This table holds calculated effective electron mass, minimum direct gap, effective hole mass and density of 7 crystals that contain silicon. Method: PBEsol, program: VASP 6.6.1.

```
crystal             electron mass (mₑ)  minimum direct gap (eV)  hole mass (mₑ)  density (g/cm³)
ScNbSiGeO8 (I-4m2)                2.15                     3.41             3.2              4.7
Zn4SiGeO8 (I-4)                   0.29                     2.39             2.8              5.0
Al2SiO5 (P-1)                     0.40                     5.65             2.4              3.6
SiS2 (C222_1)                     0.86                     2.62             1.9              2.2
Si2SnPbO8 (Cmmm)                  0.21                     0.90             1.4              6.8
Zr3SiO8 (Pmmm)                    0.90                     1.43             1.1              5.9
Si2Se3S (C2)                      0.47                     2.42             0.9              3.7
```

A smaller minimum direct gap is mostly found in crystals whose density is higher. An exception: ScNbSiGeO8 has a higher density than SiS2 (4.7 g/cm³ against 2.2 g/cm³), while its minimum direct gap is larger (3.41 eV against 2.62 eV). Minimum direct gap ranges from 0.90 eV for Si2SnPbO8 to 5.65 eV for Al2SiO5.